Below are electronic permittivity, birefringence and density for 7 crystals that contain thorium. All numbers come from our own PBEsol calculations in VASP.

| crystal | structure | electronic relative permittivity | birefringence, extraordinary less ordinary index | density (g/cm³) |
|---|---|---|---|---|
| Th2ZrO6 | P-3m1 | 5.261 | −0.009 | 9.1 |
| ThO2 | fluorite | 4.879 | 0.000 | 10.2 |
| ThGeO4 | I4_1/a | 4.466 | 0.004 | 8.1 |
| ThO2 | rutile | 4.336 | 0.123 | 8.6 |
| ThHfSi2O8 | I-4m2 | 3.887 | 0.060 | 6.8 |
| ThSiO4 | I4_1/amd | 3.759 | 0.058 | 6.7 |
| ThCs2F6 | P-62m | 2.562 | 0.027 | 6.0 |

The electronic permittivity is highest for Th2ZrO6 (5.261) and lowest for ThCs2F6 (2.562). The electronic permittivity and the density tend to rise together here: a higher electronic permittivity usually comes with a higher density. Compare Th2ZrO6 with ThO2 (fluorite): the electronic permittivity of Th2ZrO6 is higher (5.261 against 4.879), and still its density is lower, at 9.1 g/cm³ against 10.2 g/cm³.